# Results for crystals of space group Fm-3m that contain caesium: band gaps

Calculations with r2SCAN in the unnamed code yield the band gaps for 7 crystals of space group Fm-3m that contain caesium. These values make up the table. Unlike the other columns, the mean atomic mass requires no calculation beyond the formula.

```
crystal     band gap (eV)  mean atomic mass (u)
Cs3Bi                 0.8                   152
Cs                    0.0                   133
Cs2SnI6               0.5                   127
Cs2AgBiBr6            1.7                   106
Cs2AgBiF6             3.2                    70
Cs2NaScCl6            4.4                    55
Cs2PtH6               4.2                    52
```

The band gap is largest for Cs2NaScCl6 (4.4 eV). It is smallest for Cs (0.0 eV). On the whole, the crystals with the larger band gap are those with the lower mean atomic mass. The tendency does not hold for Cs3Bi and Cs. Although the band gap is larger for Cs3Bi, at 0.8 eV compared with 0.0 eV, its mean atomic mass of 152 u is higher than the 133 u of Cs.